Results of a calculation of effective electron mass, effective hole mass and band gap for crystals that contain oxygen

For this numerical experiment the effective electron mass, effective hole mass and band gap of 9 crystals that contain oxygen were calculated with PBEsol+U, using SIESTA, and the results are collected in the following table. The structures used here were not relaxed in the present calculations but had previously been relaxed with PBE. The column giving the mean atomic mass is determined by the formula of each crystal rather than by the calculations.

| crystal | structure | mean atomic mass (u) | electron mass (mₑ) | hole mass (mₑ) | band gap (eV) |
|---|---|---|---|---|---|
| PbTiO3 | I4/m | 60.6 | 2.3 | 1.3 | 2.7 |
| ScTiTaO6 | P4_2nm | 41.1 | 1.8 | 2.1 | 2.5 |
| NaZr2BiO6 | C2/m | 51.0 | 1.5 | 1.8 | 3.3 |
| TiTaGaO6 | P4_2nm | 43.8 | 0.9 | 1.8 | 1.9 |
| SiGeO4 | P-3m1 | 27.5 | 0.5 | 1.8 | 3.4 |
| ZrHf2SnO8 | Pmm2 | 57.9 | 0.4 | 1.4 | 2.3 |
| TiSnPb2O6 | R3m | 67.7 | 0.4 | 0.9 | 2.4 |
| ZrTi2Pb3O9 | P4mm | 63.5 | 0.3 | 0.6 | 2.3 |
| HfTi2Pb3O9 | P4mm | 69.3 | 0.3 | 0.6 | 2.3 |

The mean effective hole mass amounts to 0.8 mₑ among the 4 crystals that contain lead and to 1.8 mₑ among the remaining ones. As a rule, though not without exceptions, the crystals with a higher mean atomic mass are those with a smaller effective hole mass. An exception to the trend appears when ScTiTaO6 is compared with SiGeO4. The mean atomic mass of ScTiTaO6, 41.1 u, is higher than that of SiGeO4, 27.5 u, and still its effective hole mass is larger, 2.1 mₑ against 1.8 mₑ.